**Computed Young's modulus, Poisson's ratio and bulk modulus for a set of crystals that contain zinc**

The following table reports calculated Young's modulus, Poisson's ratio and bulk modulus for 11 crystals that contain zinc, obtained with MACE-MPA-0 in MACE.

<table>
<tr><th>crystal</th><th>structure</th><th>Young's modulus (GPa)</th><th>Poisson's ratio</th><th>bulk modulus (GPa)</th></tr>
<tr><td>ZnGeSe3</td><td>R-3</td><td>25</td><td>0.35</td><td>27</td></tr>
<tr><td>Zn3Ag3Sn2</td><td>Pm</td><td>30</td><td>0.40</td><td>52</td></tr>
<tr><td>Zn2AlAgTe4</td><td>I-42m</td><td>45</td><td>0.32</td><td>41</td></tr>
<tr><td>Zn8Ag3Au5</td><td>Pm-3m</td><td>49</td><td>0.42</td><td>106</td></tr>
<tr><td>Ca2ZnCdO4</td><td>P-42m</td><td>59</td><td>0.38</td><td>80</td></tr>
<tr><td>ZnAlCo</td><td>half-Heusler</td><td>67</td><td>0.40</td><td>109</td></tr>
<tr><td>Zn4Te2SeS</td><td>P2/m</td><td>70</td><td>0.31</td><td>61</td></tr>
<tr><td>Zn2HgO3</td><td>P3m1</td><td>71</td><td>0.39</td><td>105</td></tr>
<tr><td>Zn3CuO4</td><td>Cm</td><td>85</td><td>0.39</td><td>123</td></tr>
<tr><td>Mn3Zn2Au</td><td>Cmmm</td><td>128</td><td>0.29</td><td>103</td></tr>
<tr><td>Mg3Zn2O5</td><td>C2/m</td><td>224</td><td>0.27</td><td>159</td></tr>
</table>

The Young's modulus and the bulk modulus are positively correlated: where the Young's modulus is higher, the bulk modulus is usually higher too. For Zn4Te2SeS and Zn8Ag3Au5 the trend is reversed: Zn4Te2SeS has the higher Young's modulus of the two (70 GPa against 49 GPa), while its bulk modulus is lower (61 GPa against 106 GPa). The 4 crystals that contain oxygen have a mean Young's modulus of 110 GPa, compared with 59 GPa for the remaining crystals.